The following 11 sheets that contain selenium are shown with minimum direct gap, mean nearest-neighbour distance and layer spacing. The calculations used PBE+D3(BJ) and were run in GPAW.

```
crystal                            form  minimum direct gap (eV)  mean nearest-neighbour distance (Å)  layer spacing (Å)
Sb2Te2Se  parallel, Se over a deeper Te                      0.4                                2.946              9.774
GaInSeS             parallel, S over Se                      1.4                                2.508              8.719
TiSe2              parallel, Se over Ti                      0.6                                2.545              6.179
In2TeSe         turned 180°, Se over Te                      0.9                                2.746              9.343
Y2Te2Se            parallel, Te over Te                      1.3                                2.959             10.655
Bi2Te2Se        turned 180°, Te over Bi                      0.6                                3.049             10.122
WSe2                           4 layers                      1.6                                2.535              6.403
MoTeSe          turned 180°, Te over Se                      0.8                                2.595              7.249
In2SeS          turned 180°, Se over In                      1.3                                2.593              8.266
BiSbSe3         turned 180°, Se over Se                      0.7                                2.857             10.496
MoSeS            turned 180°, Se over S                      1.0                                2.446              6.793
```

Crystals with a larger mean nearest-neighbour distance mostly have a larger layer spacing too. This does not hold for TiSe2 and GaInSeS. TiSe2 has the larger mean nearest-neighbour distance of the two, 2.545 Å against 2.508 Å. Its layer spacing of 6.179 Å is smaller than the 8.719 Å of GaInSeS. The mean nearest-neighbour distance is largest for Bi2Te2Se (3.049 Å) and smallest for MoSeS (2.446 Å).